**Table of volume per atom and density for crystals of space group Pnma**

The table lists volume per atom and density for 20 crystals of space group Pnma, calculated with PBEsol in VASP 6.6.1. Mean atomic masses come from the chemical formulas, not from the calculations.

| crystal | volume per atom (Å³) | mean atomic mass (u) | density (g/cm³) |
|---|---|---|---|
| MoO3 | 13.0 | 36.0 | 4.59 |
| CaCl2 | 22.4 | 37.0 | 2.75 |
| ZnGeO3 | 9.4 | 37.2 | 6.61 |
| Ni4B3 | 8.2 | 38.2 | 7.77 |
| Co2B | 8.5 | 42.9 | 8.41 |
| Fe2NiB | 9.3 | 45.3 | 8.09 |
| KNaSe | 27.5 | 47.0 | 2.83 |
| LaFeO3 | 11.2 | 48.6 | 7.21 |
| LuGaO3 | 10.7 | 58.5 | 9.10 |
| VAs | 14.7 | 62.9 | 7.09 |
| Co2As | 11.4 | 64.3 | 9.39 |
| Ca2In | 30.9 | 65.0 | 3.49 |
| Sc2Se3 | 20.4 | 65.4 | 5.32 |
| K2Te | 39.7 | 68.6 | 2.87 |
| MnPd2 | 14.2 | 89.3 | 10.43 |
| Y3Ru | 25.6 | 91.9 | 5.96 |
| K2Te3 | 36.5 | 92.2 | 4.19 |
| Sr2Pb | 37.6 | 127.5 | 5.63 |
| BiSbTe3 | 32.5 | 142.7 | 7.28 |
| HfSn | 21.8 | 148.6 | 11.32 |

Crystals with a larger volume per atom tend to have a higher mean atomic mass. An exception: CaCl2 has a larger volume per atom than LuGaO3 (22.4 Å³ against 10.7 Å³), yet its mean atomic mass is lower (37.0 u against 58.5 u). Crystals that contain tellurium (3 in the table) average 36.2 Å³ in volume per atom, while the others average 17.5 Å³. K2Te has the largest volume per atom in the table (39.7 Å³), and Ni4B3 has the smallest volume per atom (8.2 Å³).